We calculate the Poisson's ratio, bulk modulus and transverse speed of sound of 16 crystals that contain indium with PET-OMAD-S, using UPET, and collect the results below.

```
crystal              Poisson's ratio  bulk modulus (GPa)  transverse speed of sound (km/s)
Sc3InN4 (Pm-3m)               0.2190              197.93                              4.99
Sc2InN3 (I4/mmm)              0.2359              190.82                              4.57
InBN2 (P-4m2)                 0.2655              213.39                              4.30
AlGaIn2N4 (P3m1)              0.3054              153.06                              3.37
Al6Ga4In2As3P9 (P1)           0.2801               73.89                              3.19
Y3Sc2InP6 (P3m1)              0.2872               89.10                              3.16
Al2In3AsP2N2 (Pm)             0.3180               88.38                              2.75
Ga3In2As4P (R3m)              0.2798               60.69                              2.44
Ga5InSbAs5 (P3m1)             0.2701               57.60                              2.41
AlInSbAs (P3m1)               0.2919               51.64                              2.25
Al4GaIn2Sb7 (Imm2)            0.2760               47.26                              2.25
AlInSbN (R3m)                 0.3493               70.50                              2.09
In4BiP3 (P-43m)               0.3111               53.78                              2.03
In4Sb2AsP (P-42m)             0.3041               48.36                              1.99
AlGa2In3Sb6 (P1)              0.2956               44.61                              1.97
InTe (rock salt)              0.3331               45.33                              1.57
```

In general, where the transverse speed of sound is higher, the bulk modulus is higher too. The trend fails for Al4GaIn2Sb7 against In4BiP3: Al4GaIn2Sb7 leads in transverse speed of sound (2.25 km/s against 2.03 km/s), but its bulk modulus is lower (47.26 GPa against 53.78 GPa). Another exception involves Ga5InSbAs5 and AlInSbN. Ga5InSbAs5 shows the higher transverse speed of sound, 2.41 km/s versus 2.09 km/s, but its bulk modulus of 57.60 GPa is lower than the 70.50 GPa of AlInSbN. InBN2 tops the table in bulk modulus with 213.39 GPa. AlGa2In3Sb6 sits at the bottom with 44.61 GPa.